Gap between filled and empty levels and defect formation energy of oxygen vacancies in crystals that contain oxygen from calculation

The table below gives the gap between filled and empty levels and defect formation energy for 10 oxygen vacancies in crystals that contain oxygen. All values were obtained from PBE calculations carried out in VASP.

```
crystal       crystal structure                                               defect  gap between filled and empty levels (eV)  defect formation energy (eV)
Mg4SiGeO8                  P3m1            O vacancy (site 3 of 4), cell of 27 atoms                                      2.73                         5.980
La4Ti5Te3O24                 P1          O vacancy (site 22 of 24), cell of 35 atoms                                      2.19                         2.096
MgZn3O4                    Pmm2  O vacancy (next to 2 Mg and 2 Zn), cell of 31 atoms                                      1.74                         4.665
MgZn7O8                      Pm            O vacancy (site 3 of 8), cell of 31 atoms                                      1.64                         3.742
In4AsPO10                    P1           O vacancy (site 5 of 10), cell of 31 atoms                                      1.55                         2.270
SiGe3O8                    Immm            O vacancy (site 3 of 3), cell of 35 atoms                                      1.49                         4.285
Mg2ZnCdO4                  P3m1  O vacancy (next to 3 Cd and 1 Mg), cell of 31 atoms                                      1.29                         2.080
RbLuO2                     R-3m                          O vacancy, cell of 27 atoms                                      0.61                         6.397
ZnHgO2                     P3m1            O vacancy (1-fold site), cell of 35 atoms                                      0.44                         0.223
BaTi2PbO6                  Imm2            O vacancy (site 3 of 3), cell of 29 atoms                                      0.32                         5.092
```

The gap between filled and empty levels ranges from 0.32 eV for the O vacancy in BaTi2PbO6 to 2.73 eV for the O vacancy in Mg4SiGeO8. The defect formation energy and the gap between filled and empty levels vary largely independently of one another in the present data. The mean gap between filled and empty levels is 1.85 eV among the 4 crystals that contain magnesium and 1.10 eV among the remaining ones. The defects were treated as neutral, and their energies are referenced to atoms exchanged with the pure elements.